**Computed defect formation energy, density of states near the Fermi level, maximum shift of a host atom and outward shift of the neighbours of point defects in crystals that contain tantalum**

Below are 9 point defects in crystals that contain tantalum. Their defect formation energy, density of states near the Fermi level, maximum shift of a host atom and outward shift of the neighbours come from PBE calculations carried out in the unnamed code.

```
crystal,crystal structure,defect,defect formation energy (eV),DOS within 0.4 eV of the Fermi level (states/eV per atom),max. shift of a host atom (Å),mean outward shift of neighbours (Å)
Ti2Ta2NbC5,Cm,"Ti-on-Ta antisite (site 1 of 2), cell of 30 atoms",-0.5,0.3,0.02,0.0
Ba3Ti2TaO9,P4/mmm,"Ti vacancy, cell of 29 atoms",9.1,0.3,0.20,0.2
TaW3Si7Ge,Cm,"W vacancy (site 1 of 3), cell of 35 atoms",3.4,0.2,0.12,-0.1
TiTa2NbC4,R3m,"Nb-on-Ta antisite (site 2 of 2), cell of 32 atoms",0.1,0.3,0.01,0.0
Ta2VB6,R-3m,"V vacancy, cell of 35 atoms",0.9,0.3,0.03,0.0
TaNb3AsP3,Pmm2,"Ta-on-Nb antisite (next to 2 As and 4 P), cell of 32 atoms",0.2,0.2,0.00,0.0
TaNbN,P4/nmm,"Ta vacancy, cell of 23 atoms",2.0,0.7,0.20,0.0
TaNbAsP,Imm2,"Ta-on-Nb antisite, cell of 36 atoms",0.3,0.2,0.00,0.0
Ta2AsP,Imm2,"As vacancy, cell of 35 atoms",3.8,0.3,0.05,0.0
```

The defect formation energy and the maximum shift of a host atom tend to rise together: a higher defect formation energy usually means a larger maximum shift of a host atom. For the Ta-on-Nb antisite in TaNbAsP and the Ti-on-Ta antisite in Ti2Ta2NbC5, the defect formation energy is 0.3 eV and -0.5 eV, and the maximum shift of a host atom is 0.00 Å and 0.02 Å. Here the crystal with the higher defect formation energy has the smaller maximum shift of a host atom, against the tendency. A second case of this kind involves the As vacancy in Ta2AsP and the Ta vacancy in TaNbN. Here the As vacancy in Ta2AsP has the higher defect formation energy (3.8 eV versus 2.0 eV), and still the maximum shift of a host atom of the As vacancy in Ta2AsP, 0.05 Å, is smaller than that of the Ta vacancy in TaNbN, 0.20 Å.